Computed Poisson's ratio and volume per atom of crystals that contain sulfur

Below are 13 crystals that contain sulfur with their Poisson's ratio and volume per atom. All values are calculated: Stillinger-Weber, run in LAMMPS 22 Jul 2025.

```
crystal      structure  Poisson's ratio  volume per atom (Å³)
Cd6Se5S             R3           0.2504                 27.19
Cd8Te6SeS        F-43m           0.2880                 31.92
Zn3CdSeS3           Cm           0.3065                 21.83
Zn3Cd2Se4S         R3m           0.2834                 24.11
ZnCd3TeS3          R3m           0.2668                 25.64
Cd12TeSeS10         P1           0.2343                 25.76
ZnCd2TeS2         Imm2           0.2823                 25.91
Zn3Hg2Se3S2        R3m           0.3274                 23.67
Zn7Se6S           Imm2           0.3132                 22.38
Cd4TeSeS2          I-4           0.2544                 27.65
Zn5Hg2TeS6         R3m           0.3492                 22.60
ZnCd3TeSeS2         Pm           0.2770                 26.25
Zn3CdSe2S2          Pm           0.2990                 22.53
```

The volume per atom and the Poisson's ratio tend to move in opposite directions here. One exception: Cd8Te6SeS has a larger volume per atom than Cd12TeSeS10, 31.92 Å³ against 25.76 Å³, but its Poisson's ratio is higher, 0.2880 against 0.2343. Compare Cd12TeSeS10 and ZnCd2TeS2: volume per atom 25.76 Å³ and 25.91 Å³, nearly equal. Poisson's ratio 0.2343 and 0.2823, clearly apart. Averaged over the 10 crystals that contain cadmium, the Poisson's ratio is 0.2742. For the others it is 0.3299.